Log entry, films that contain silicon: ionisation energy, electron affinity and band gap

Below are calculated ionisation energy, electron affinity and band gap for 10 films that contain silicon. The method throughout is revPBE, and the code is SIESTA. Keep in mind that the geometries were taken from a PBE relaxation done beforehand.

| crystal | crystal structure | film | ionisation energy (eV) | electron affinity (eV) | band gap (eV) |
|---|---|---|---|---|---|
| SiGeO4(100) | Cmmm | 9.2 Å | 7.59 | 5.3 | 2.2 |
| TiSiO4(110) | I4_1md | 6.6 Å | 7.41 | 5.4 | 2.0 |
| SiGeN2O(100) | P2_1 | 14.5 Å | 6.61 | 3.6 | 3.0 |
| ZnSiO3(100) | C2/m | 14.9 Å | 6.13 | 4.6 | 1.6 |
| SiC(110) | zinc blende | 4.6 Å, H-capped | 5.21 | 2.4 | 2.8 |
| Ti2SiTe6(010) | C2/m | 7.3 Å | 4.95 | 4.5 | 0.4 |
| Si2GeC(11-20) | R3m | 3.5 Å | 4.61 | 4.1 | 0.6 |
| SiGe3(11-20) | P3m1 | 12.0 Å, H-capped | 4.36 | 3.3 | 1.1 |
| CaAl2SiPb(11-20) | P3m1 | 4.3 Å | 3.88 | 3.1 | 0.7 |
| BaAl2Si2(010) | Pnma | 8.5 Å | 3.26 | 2.8 | 0.5 |

The band gap ranges from 0.4 eV for Ti2SiTe6(010) up to 3.0 eV for SiGeN2O(100). There is a rough trend in the table: a higher ionisation energy mostly comes with a larger band gap.

Take Ti2SiTe6(010) (ionisation energy 4.95 eV, band gap 0.4 eV) and CaAl2SiPb(11-20) (ionisation energy 3.88 eV, band gap 0.7 eV). The first has the higher ionisation energy, but its band gap is smaller, which goes against the trend. Averaged over the 4 crystals that contain oxygen, the band gap is 2.2 eV, compared with 1.0 eV for the remaining ones.